## Maximum zone-centre phonon frequency without LO shift and volume per atom of crystals that contain lead

The table below lists the maximum zone-centre phonon frequency without LO shift and volume per atom of 14 crystals that contain lead, calculated with PET-MAD-S 1.6 in UPET.

| crystal | structure | max. phonon at Γ, no LO shift (cm⁻¹) | volume per atom (Å³) |
|---|---|---|---|
| Pb2SeS | P4/mmm | 77.45 | 28.2 |
| Li2SnPbI6 | P4/mmm | 128.47 | 48.8 |
| SnPb4Se5 | I4/mmm | 147.09 | 29.2 |
| Pb2SeS | P2/m | 200.93 | 28.1 |
| SiGePb2 | C222 | 209.12 | 25.2 |
| ThCu2Pb2 | P4/nmm | 212.35 | 22.3 |
| Cs2Pb2I3Cl3 | P-4m2 | 219.18 | 44.1 |
| HgPbS2 | R-3m | 237.75 | 23.8 |
| SiPb3 | R3m | 284.98 | 35.7 |
| Mg2PbSeS2 | P3m1 | 351.59 | 27.7 |
| ScPb2BiS6 | Fm-3m | 358.15 | 25.6 |
| CuWPb2S6 | I4/m | 417.93 | 20.6 |
| ScVPb2O6 | Amm2 | 825.30 | 13.7 |
| HfMoPbO6 | F-43m | 913.30 | 14.0 |

- Crystals with a larger volume per atom mostly have a lower maximum zone-centre phonon frequency without LO shift.
- It does not hold for SiPb3 and SiGePb2. Here the crystal with the larger volume per atom, SiPb3 (35.7 Å³ against 25.2 Å³), is also the one whose maximum zone-centre phonon frequency without LO shift is higher (284.98 cm⁻¹ against 209.12 cm⁻¹).
- HfMoPbO6 has the highest maximum zone-centre phonon frequency without LO shift in the table, at 913.30 cm⁻¹, and Pb2SeS (P4/mmm) the lowest, at 77.45 cm⁻¹.